### Elastic constant C12 and elastic constant C13 computed for crystals that contain titanium

The table lists the elastic constant C12 and elastic constant C13 of 18 crystals that contain titanium, calculated with PET-OMAD-S in UPET 0.3.1.

| crystal | structure | C12 (GPa) | C13 (GPa) |
|---|---|---|---|
| TiZnCdSe4 | I-4 | 30.2 | 21.22 |
| RbTi2PC | P4mm | 68.2 | 22.14 |
| TiAl3 | I4/mmm | 79.4 | 42.48 |
| CaTiPN | R3m | 84.9 | 96.94 |
| TiAlMoC | P-6m2 | 89.2 | 95.40 |
| TiTaSiC | R3m | 118.0 | 130.14 |
| TiAl2W5 | P-4m2 | 123.3 | 121.88 |
| Ti2Ru3Mo | P4/mmm | 126.0 | 184.95 |
| Hf2TiN3 | P-3m1 | 126.2 | 180.99 |
| TiRu2Mo | P4/mmm | 129.3 | 201.37 |
| Ti3WN4 | P-3m1 | 139.9 | 168.33 |
| Hf4TiTa5Si6 | P3 | 142.9 | 73.86 |
| TiAl2Ru3 | P4/mmm | 143.0 | 136.30 |
| ZrTiNbN3 | P3m1 | 149.3 | 216.28 |
| TiMo2N | P4/nmm | 149.4 | 185.56 |
| Ti5V2C2N5 | R3m | 159.7 | 182.36 |
| Ti2TaNbRu4 | P4/mmm | 159.7 | 190.73 |
| Ti8V2C3N3 | P3m1 | 162.5 | 102.06 |

The elastic constant C12 and the elastic constant C13 tend to rise together: a higher elastic constant C12 usually comes with a higher elastic constant C13. Ti8V2C3N3 and TiRu2Mo run counter to this tendency. The elastic constant C12 of Ti8V2C3N3 (162.5 GPa) exceeds that of TiRu2Mo (129.3 GPa), whereas the elastic constant C13 of Ti8V2C3N3 (102.06 GPa) is lower than that of TiRu2Mo (201.37 GPa). Similar elastic constants C12 do not guarantee similar elastic constants C13: Ti2TaNbRu4 has 159.7 GPa and 190.73 GPa, Ti8V2C3N3 has 162.5 GPa and 102.06 GPa.